**Point defects in crystals that contain iridium: calculated change in volume per atom and density of states near the Fermi level**

For 9 point defects in crystals that contain iridium, the change in volume per atom and density of states near the Fermi level were calculated with r2SCAN, using VASP. The results are given in the table below.

```
crystal  crystal structure                      defect  change in volume (%)  DOS within 0.4 eV of the Fermi level (states/eV per atom)
Ir2P          antifluorite  As-doped, cell of 24 atoms                 1.265                                                      0.310
LaIrSi3               I4mm  Pt-doped, cell of 25 atoms                 0.223                                                      0.301
Ir                     fcc  Pd-doped, cell of 27 atoms                 0.138                                                      0.903
Ir3S8                  R-3  As-doped, cell of 33 atoms                 0.057                                                      0.213
Ir3RuO8               C2/m                     12.5% N                -0.019                                                      0.419
IrRu5                  R32  Co-doped, cell of 24 atoms                -1.117                                                      0.845
LaIrGe3               I4mm                    16.7% Si                -1.462                                                      0.292
ThIr2          cubic Laves  Ta-doped, cell of 24 atoms                -1.605                                                      0.835
IrRuO4             P-42_1m  Al-doped, cell of 24 atoms                -1.730                                                      0.447
```

There is no clear tendency linking the density of states near the Fermi level to the change in volume per atom here. Among these crystals, the change in volume per atom of As-doped Ir2P is the largest, at 1.265 %. That of Al-doped IrRuO4 is the smallest, at -1.730 %.